Using Quantum ESPRESSO and PBEsol, the distance to the site's neighbours and change in volume per atom were calculated for 18 point defects in crystals that contain rhodium, as listed in the table below.

```
crystal     crystal structure                      defect  mean distance to neighbours (Å)  change in volume (%)
Rh2As            antifluorite                      25% Sb                           2.5570                 4.123
Li4RhH4                  I4/m   F-doped, cell of 36 atoms                           1.8042                 2.570
YRh2              cubic Laves                      25% La                           3.1537                 1.617
Al4CuRh                  I422  Au-doped, cell of 24 atoms                           2.6241                 1.400
NaRhO2                   R-3m                      25% Ca                           2.3586                 1.395
MgRh6P4                 P-6m2  As-doped, cell of 33 atoms                           2.5074                 0.918
Rh2O3                    R-3c  Pt-doped, cell of 40 atoms                           2.0702                 0.809
Zr2Rh                  I4/mcm  Au-doped, cell of 24 atoms                           2.8258                 0.741
Ti2Ga2PtRh              P-6m2                    16.7% Nb                           2.8250                 0.701
Al2RhRu                P4/mmm  Pd-doped, cell of 32 atoms                           2.6088                 0.287
PtRhW6                 P4/mmm  Au-doped, cell of 32 atoms                           2.8074                 0.254
RhO2                 P4_2/mnm   N-doped, cell of 24 atoms                           1.8918                 0.136
YRh                 CsCl type                      25% Ir                           2.9294                 0.011
CuRh2Se4               spinel                    3.12% As                           2.3945                −0.454
Rh                        fcc                     3.7% Fe                           2.6504                −0.475
MnRhAs                  P-62m                    16.7% Cu                           2.4286                −0.625
NiRhAs                 P4/nmm                      25% Zn                           2.4858                −0.716
Al2Cu2Rh                  R3m                      25% Si                           2.5974                −0.862
```

The change in volume per atom ranges from −0.862 % for Al2Cu2Rh with 25% Si up to 4.123 % for Rh2As with 25% Sb. Knowing the distance to the site's neighbours of a crystal in this table tells you little about its change in volume per atom. Although the distance to the site's neighbours is almost the same for Rh2As with 25% Sb and As-doped MgRh6P4, at 2.5570 Å and 2.5074 Å, the change in volume per atom differs clearly: 4.123 % against 0.918 %.